### Calculated Fermi velocity and volume per atom of crystals of two elements

For 20 crystals of two elements, Fermi velocity and volume per atom were computed. The method was LDA, and the program was CP2K. The table shows the results.

| crystal | mean Fermi velocity (×10⁵ m/s) | volume per atom (Å³) |
|---|---|---|
| ZrH2 (I4/mmm) | 4.7 | 8.7 |
| YC2 (P6/mmm) | 7.1 | 9.4 |
| NiCu (R-3m) | 3.6 | 10.5 |
| CoSi (rock salt) | 4.5 | 12.0 |
| ZnCu (P4/mmm) | 13.7 | 12.0 |
| MnGa (P4/mmm) | 5.4 | 12.4 |
| NiSi (rock salt) | 8.1 | 12.4 |
| TiSi2 (I4/mmm) | 4.3 | 13.7 |
| TiS (NiAs type) | 2.8 | 13.9 |
| CoGe2 (fluorite) | 6.2 | 14.2 |
| NiAg3 (P4/mmm) | 5.6 | 14.7 |
| TiAl (P4/nmm) | 2.7 | 15.6 |
| ZrS (rock salt) | 8.7 | 16.8 |
| NiSb (rock salt) | 8.9 | 17.1 |
| TiS2 (CdI2 type) | 3.9 | 17.3 |
| GeAs (rock salt) | 14.8 | 18.7 |
| FeTe (rock salt) | 2.3 | 19.2 |
| AlCd (Fd-3m) | 13.0 | 19.4 |
| La3Mg (Cu3Au type) | 4.0 | 31.9 |
| CuI2 (P4/mmm) | 5.8 | 36.8 |

The volume per atom is largest for CuI2 (36.8 Å³) and smallest for ZrH2 (8.7 Å³). No clear link between the Fermi velocity and the volume per atom appears here.